Here 11 aluminium-doped crystals are compared by their substitution energy and distance to the site's neighbours, each value calculated with PBEsol as implemented in GPAW 26.7.0.

\begin{tabular}{lrrrr}
\hline
crystal & crystal structure & defect & substitution energy (eV) & mean distance to neighbours (Å) \\
\hline
NaH & rock salt & Al-doped, cell of 32 atoms & 2.2 & 2.4238 \\
Si3H & – & Al-doped, sheet, cell of 32 atoms & 1.1 & 2.4383 \\
SiGe5 & C2/m & Al-doped, cell of 24 atoms & 0.5 & 2.4532 \\
SiGe3C & R3m & Al-doped, cell of 40 atoms & 0.4 & 2.3953 \\
SiGe7 & P3m1 & Al-doped, cell of 32 atoms & 0.3 & 2.4487 \\
Nb3Ga & Pm-3n & Al-doped, cell of 32 atoms & 0.1 & 2.8665 \\
Ge7Sn & P3m1 & Al-doped, cell of 32 atoms & -0.1 & 2.4603 \\
CrGeTe3 & – & Al-doped, sheet, cell of 30 atoms & -0.3 & 2.5555 \\
WGe2 & I4/mmm & Al-doped, cell of 27 atoms & -0.5 & 2.7130 \\
Ru4Si3Ge & R3 & Al-doped, cell of 32 atoms & -0.5 & 2.7152 \\
Au & fcc & Al-doped, cell of 27 atoms & -1.3 & 2.8604 \\
\hline
\end{tabular}

Reading down the column, Al-doped NaH has the highest substitution energy, 2.2 eV, and Al-doped Au the lowest, -1.3 eV. Next, set substitution energy against distance to the site's neighbours. On the whole, the crystals with a higher substitution energy are those with a smaller distance to the site's neighbours. Compare Al-doped Nb3Ga with Al-doped WGe2. With 0.1 eV against -0.5 eV, Al-doped Nb3Ga has the higher substitution energy, and still its distance to the site's neighbours is larger: 2.8665 Å against 2.7130 Å.

We treat the defects as neutral and take their energies for exchange of atoms with the pure elements.